Surface energy and mean nearest-neighbour distance for a set of films that contain vanadium

Here we collect calculated surface energy and mean nearest-neighbour distance for 18 films that contain vanadium. The calculations used SevenNet-0 and were run in SevenNet 0.13.0.

\begin{tabular}{lrrrr}
\hline
crystal & crystal structure & film & surface energy (J/m²) & mean nearest-neighbour distance (Å) \\
\hline
VC(001) & rock salt & 8.2 Å & 1.5 & 2.010 \\
VP(10-10) & NiAs type & 10.7 Å & 1.2 & 2.363 \\
TiV2W(110) & Heusler & 6.5 Å & 2.8 & 2.608 \\
ScVGe4(110) & F222 & 8.7 Å & 0.8 & 2.603 \\
V2Ga5(100) & P4/mbm & 4.5 Å & 1.4 & 2.568 \\
Ta2VC3(010) & Immm & 8.7 Å & 1.5 & 2.109 \\
VNiPt(010) & Imm2 & 3.7 Å & 2.3 & 2.439 \\
TiV3O8(010) & Immm & 9.7 Å & 0.5 & 1.870 \\
V2Tl4O7(10-10) & P-3m1 & 5.3 Å & 0.2 & 1.987 \\
VO2(001) & rutile & 7.1 Å & 1.2 & 1.851 \\
VW2Si6(001) & Fmmm & 13.6 Å & 1.3 & 2.522 \\
TiVSi4(010) & Amm2 & 5.2 Å & 1.7 & 2.495 \\
TiVGe4(110) & F222 & 4.3 Å & 0.8 & 2.610 \\
ZrVMnOs(110) & F-43m & 4.4 Å & 1.5 & 2.507 \\
V3Mn(010) & Cmmm & 6.4 Å & 3.3 & 2.344 \\
Sr2VO4(001) & I4/mmm & 12.8 Å & 0.6 & 2.129 \\
BiVO4(110) & I4\_1/amd & 10.5 Å & 0.5 & 1.834 \\
VAlBi(0001) & P3\_112 & 4.8 Å & 0.3 & 2.604 \\
\hline
\end{tabular}

Knowing the mean nearest-neighbour distance of a crystal in this table tells you little about its surface energy. With mean nearest-neighbour distances of 2.608 Å and 2.604 Å, TiV2W(110) and VAlBi(0001) are hardly different in this respect. Their surface energies, 2.8 J/m² and 0.3 J/m², are clearly apart.